Calculated formation energy and density of crystals with the rutile structure

Below are calculated values for 6 crystals with the rutile structure. The table gives the formation energy and density, computed with r2SCAN+D3(BJ) in VASP 6.6.1.

| crystal | formation energy (eV/atom) | density (g/cm³) |
|---|---|---|
| Te2C | 1.13 | 4.06 |
| CuO2 | -0.21 | 5.71 |
| TeI2 | -0.23 | 4.31 |
| TeBr2 | -0.32 | 3.76 |
| TeCl2 | -0.37 | 2.82 |
| CO2 | -1.35 | 1.80 |

In general, a higher formation energy goes with a higher density. Te2C and CuO2 go against this. Te2C has a higher formation energy (1.13 eV/atom against -0.21 eV/atom), yet its density is lower (4.06 g/cm³ against 5.71 g/cm³).

Only one element differs along TeCl2 -0.37 eV/atom, TeBr2 -0.32 eV/atom, TeI2 -0.23 eV/atom, each time one row further down the group. Each step raises the formation energy. At the top of the range in formation energy is Te2C, with 1.13 eV/atom. At the bottom is CO2, with -1.35 eV/atom.